Calculated transverse speed of sound, density of states near the Fermi level and mean nearest-neighbour distance of crystals of space group R-3m that contain boron

The transverse speed of sound, density of states near the Fermi level and mean nearest-neighbour distance of 6 crystals of space group R-3m that contain boron are listed below. They were computed with VASP, using PBEsol.

| crystal | transverse speed of sound (km/s) | DOS within 0.2 eV of the Fermi level (states/eV per atom) | mean nearest-neighbour distance (Å) |
|---|---|---|---|
| YPt3B | 1.74 | 0.47 | 2.302 |
| HfNbB2 | 3.62 | 0.37 | 2.318 |
| Mg2Ni3B | 3.80 | 0.48 | 2.310 |
| Ta2WB6 | 3.83 | 0.38 | 1.959 |
| MoB3 | 6.26 | 0.12 | 1.867 |
| CrB3 | 6.27 | 0.20 | 1.825 |

In most cases, a larger mean nearest-neighbour distance goes with a lower transverse speed of sound. HfNbB2 and YPt3B go against this tendency. The mean nearest-neighbour distance of HfNbB2 is larger, 2.318 Å against 2.302 Å. Yet its transverse speed of sound is higher, 3.62 km/s against 1.74 km/s. YPt3B and HfNbB2 have nearly the same mean nearest-neighbour distance, 2.302 Å and 2.318 Å. Their transverse speed of sound differs clearly, 1.74 km/s against 3.62 km/s.